We calculated the defect formation energy and maximum gap near the Fermi level of 12 point defects in crystals that contain gallium. The method was PBEsol, and the program was Quantum ESPRESSO 7.5.

```
crystal     crystal structure                                                                  defect  defect formation energy (eV)  max. gap near the Fermi level (eV)
GaP                      R-3m                                        F interstitial, cell of 29 atoms                         −1.92                               0.823
Al2Ga3N5                   Cm                       Al-on-Ga antisite (site 3 of 3), cell of 30 atoms                         −1.74                               2.644
ScGa2InO6                  R3                                     Ga-on-In antisite, cell of 40 atoms                         −0.48                               2.813
GaAlN2                   P3m1                     N vacancy (next to 3 Al and 1 Ga), cell of 35 atoms                          5.46                               2.782
Ga2CuAgSe4                I-4                                        O interstitial, cell of 33 atoms                         −0.43                               0.244
GaCuI4                    I-4                                            Cu vacancy, cell of 29 atoms                          0.63                               1.827
Al6GaP7                   R3m                        Al-on-P antisite (site 7 of 7), cell of 42 atoms                          4.31                               0.322
MgGa2GeN4                Pmm2                                     Mg-on-Ge antisite, cell of 32 atoms                          1.82                               1.776
Ga3AlN4                 P-43m                                     Ga-on-Al antisite, cell of 32 atoms                          1.75                               2.197
AlGaIn2N4                P3m1                       Al-on-Ga antisite (site 1 of 2), cell of 48 atoms                         −1.63                               0.243
AlGaO3                    R3c                                       Li interstitial, cell of 41 atoms                          1.81                               3.849
AlGaCu2O4               P-3m1  Cu vacancy, −1.2% biaxial strain in the (0001) plane, cell of 31 atoms                          1.17                               1.745
```

Of all crystals here, the Li interstitial in AlGaO3 has the largest maximum gap near the Fermi level. Its value is 3.849 eV. The smallest maximum gap near the Fermi level belongs to the Al-on-Ga antisite in AlGaIn2N4, with 0.243 eV. Knowing the maximum gap near the Fermi level of a crystal here does not tell us much about its defect formation energy. Of the crystals here, 3 contain oxygen. For them the mean maximum gap near the Fermi level is 2.802 eV, against 1.429 eV for the others.

All defects here carry no charge. The energies assume that atoms are exchanged with the pure elements.